# Computed ionisation energy, electron affinity and minimum direct gap for films that contain lead

Listed are 9 films that contain lead with their ionisation energy, electron affinity and minimum direct gap, each calculated with PBE0@PBE in GPAW 26.7.0. The crystal structures had been relaxed beforehand with PBE.

| crystal | crystal structure | film | ionisation energy (eV) | electron affinity (eV) | minimum direct gap (eV) |
|---|---|---|---|---|---|
| SnPbTeSe(11-20) | R3m | 6.7 Å | 5.08 | 3.605 | 1.81 |
| Pb2SeS(110) | P4/mmm | 12.2 Å | 5.16 | 2.853 | 2.31 |
| PbTe(110) | rock salt | 11.6 Å | 5.18 | 3.875 | 1.46 |
| SnPbTeS(11-20) | R3m | 8.8 Å | 5.20 | 3.132 | 2.20 |
| MgPbSeS(11-20) | R3m | 6.1 Å | 5.37 | 3.261 | 2.14 |
| Pb5TeS4(110) | C2/m | 8.2 Å | 5.42 | 3.012 | 2.41 |
| SnPbSeS(11-20) | R3m | 4.3 Å | 5.49 | 2.859 | 2.78 |
| SrPbCl4(11-20) | – | 8 Å, Pb at the surface | 7.65 | 2.131 | 5.55 |
| Cs2PbCl6(111) | Fm-3m | 12.5 Å | 8.40 | 4.991 | 3.41 |

On the whole, the ionisation energy rises with the minimum direct gap, though not in every case. An exception is Pb2SeS(110): its minimum direct gap is larger than that of MgPbSeS(11-20) (2.31 eV against 2.14 eV), yet its ionisation energy is lower (5.16 eV against 5.37 eV). The minimum direct gap of SrPbCl4(11-20), 5.55 eV, is the largest in the table, and that of PbTe(110), 1.46 eV, is the smallest. For the 4 crystals that contain tellurium, the minimum direct gap averages 1.97 eV. The remaining crystals average 3.24 eV.